**Calculated maximum atomic spin moment and volume per atom of crystals of three elements**

The values in the table were not taken from experiment but calculated with PBE in VASP: they gave the maximum atomic spin moment and volume per atom of 13 crystals of three elements. The mean atomic mass needed no calculation of the kind described above, since it followed from the formula alone.

| crystal | structure | max. spin moment of an atom (μB) | volume per atom (Å³) | mean atomic mass (u) |
|---|---|---|---|---|
| Ni2Mo3P | Fd-3m | 0.00 | 13.05 | 72.70 |
| Lu12Ni2Sn3 | I4/mmm | 0.00 | 25.55 | 151.36 |
| Ni6Mo2Ge3 | Pmmn | 0.00 | 12.81 | 69.27 |
| Mn2Rh3C4 | P6_3/mmc | 0.00 | 9.82 | 51.85 |
| TiFe3B4 | Cmcm | 0.54 | 8.61 | 32.33 |
| Cr3PC | Cmcm | 1.11 | 10.57 | 39.79 |
| Hf4Fe7Ge6 | Im-3m | 1.17 | 14.37 | 90.63 |
| Ti2CoCu | P4/nmm | 1.29 | 13.99 | 54.55 |
| Y2Mn3Ge5 | Ibam | 2.08 | 17.00 | 70.58 |
| Nb3Mn3Al2 | R3m | 2.08 | 14.79 | 62.19 |
| CrWO4 | Cmmm | 2.67 | 10.72 | 49.97 |
| Mn3Ga4Ni9 | P4/mmm | 3.38 | 12.05 | 60.75 |
| CrFe3O6 | R3 | 3.67 | 10.04 | 31.55 |

The table showed a tendency for the volume per atom to be larger in crystals whose mean atomic mass was higher. Comparing Ni2Mo3P with Nb3Mn3Al2 gave a counterexample. The mean atomic mass of Ni2Mo3P, 72.70 u, was higher than that of Nb3Mn3Al2, 62.19 u, whereas its volume per atom, 13.05 Å³, was smaller than the 14.79 Å³ found for Nb3Mn3Al2. Reading down the column, we found the largest volume per atom for Lu12Ni2Sn3 (25.55 Å³) and the smallest volume per atom for TiFe3B4 (8.61 Å³).

Calculations with PBE usually overestimate volumes slightly, which leads to densities that are slightly too low.